12 crystals of space group Pmm2 that contain sulfur, formation energy, mean nearest-neighbour distance and density. All values calculated with PBE in VASP 6.6.1.

| crystal | formation energy (eV/atom) | mean nearest-neighbour distance (Å) | density (g/cm³) |
|---|---|---|---|
| Pb4Te2SeS | -0.458 | 3.0867 | 7.75 |
| Sn4Te2SeS | -0.327 | 2.9849 | 5.84 |
| Pb8Te3Se3S2 | -0.466 | 2.9794 | 7.60 |
| Sn8Te3Se3S2 | -0.336 | 2.8764 | 5.69 |
| CdPb3Te3S | -0.303 | 2.8640 | 5.64 |
| Cd2Sn2TeSeS2 | -0.373 | 2.8234 | 5.89 |
| Ge4Te2SeS | -0.113 | 2.7278 | 5.46 |
| ZnGeSeS | -0.345 | 2.4819 | 4.84 |
| Zn2Cd2TeS3 | -0.605 | 2.4762 | 4.77 |
| MgZn3S4 | -0.951 | 2.3712 | 3.46 |
| MgCuSeS | -0.648 | 2.3644 | 3.74 |
| Ba2Ge2SO5 | -1.744 | 2.0712 | 5.48 |

Crystals with a higher density mostly have a larger mean nearest-neighbour distance as well. One exception: Ba2Ge2SO5, with density 5.48 g/cm³, has a mean nearest-neighbour distance of 2.0712 Å, while Zn2Cd2TeS3, with density 4.77 g/cm³, has 2.4762 Å. So Ba2Ge2SO5 has the higher density but its mean nearest-neighbour distance is smaller.

The density of Ge4Te2SeS (5.46 g/cm³) is close to that of Ba2Ge2SO5 (5.48 g/cm³). Their mean nearest-neighbour distances differ clearly: 2.7278 Å against 2.0712 Å. Density: maximum 7.75 g/cm³ (Pb4Te2SeS), minimum 3.46 g/cm³ (MgZn3S4). PBE usually gives volumes slightly larger than measured, and so densities slightly too low.